The values in the table come from PBE calculations in CP2K 2026.2 and give the mean nearest-neighbour distance, elastic constant C44, elastic constant C13 and longitudinal speed of sound of 6 crystals of three elements.

```
crystal          mean nearest-neighbour distance (Å)  C44 (GPa)  C13 (GPa)  longitudinal speed of sound (km/s)
LiGaS2 (R-3m)                                  2.530         29         20                               5.585
GaInP2 (P3m1)                                  2.455         32         32                               5.163
CaAs2O6 (P-31m)                                1.940         44         45                               6.625
ScAgS2 (R3m)                                   2.524         14         48                               4.779
AlB2As3 (I-4m2)                                2.187         84         57                               6.687
HfGeO4 (I-4m2)                                 1.960         42        124                               5.896
```

Crystals with a larger mean nearest-neighbour distance tend to have a lower elastic constant C44, though the relation is not strict. The tendency does not hold for LiGaS2 and ScAgS2. With 2.530 Å against 2.524 Å, LiGaS2 has the larger mean nearest-neighbour distance, yet its elastic constant C44 is higher: 29 GPa against 14 GPa. LiGaS2 has the largest mean nearest-neighbour distance in the table, 2.530 Å, and CaAs2O6 has the smallest, 1.940 Å.